For 9 films with (0001) faces, the mean nearest-neighbour distance and surface energy given below were calculated with PET-OMAD-S, using UPET 0.3.1.

\begin{tabular}{lrrrr}
\hline
crystal & crystal structure & film & mean nearest-neighbour distance (Å) & surface energy (J/m²) \\
\hline
SrIn3(0001) & P6\_3/mmc & 10.0 Å & 3.198 & 0.548 \\
MgNiO3(0001) & R-3 & 13.5 Å & 1.885 & 0.892 \\
GeO2(0001) & P3\_121 & 13.3 Å & 1.745 & 0.645 \\
Mg3Sn(0001) & P6\_3/mmc & 12.9 Å & 3.091 & 0.514 \\
GaInO3(0001) & R-3 & 14.1 Å & 1.988 & 1.159 \\
TaSi2(0001) & P6\_222 & 13.2 Å & 2.555 & 2.259 \\
Ga2Se3(0001) & R-3c & 8.8 Å & 2.548 & -0.045 \\
Pt2Sn3(0001) & P6\_3/mmc & 19.5 Å & 2.710 & 0.846 \\
Pd(0001) & hcp & 13.9 Å & 2.719 & 1.452 \\
\hline
\end{tabular}

In this table the mean nearest-neighbour distance and the surface energy show no clear relation.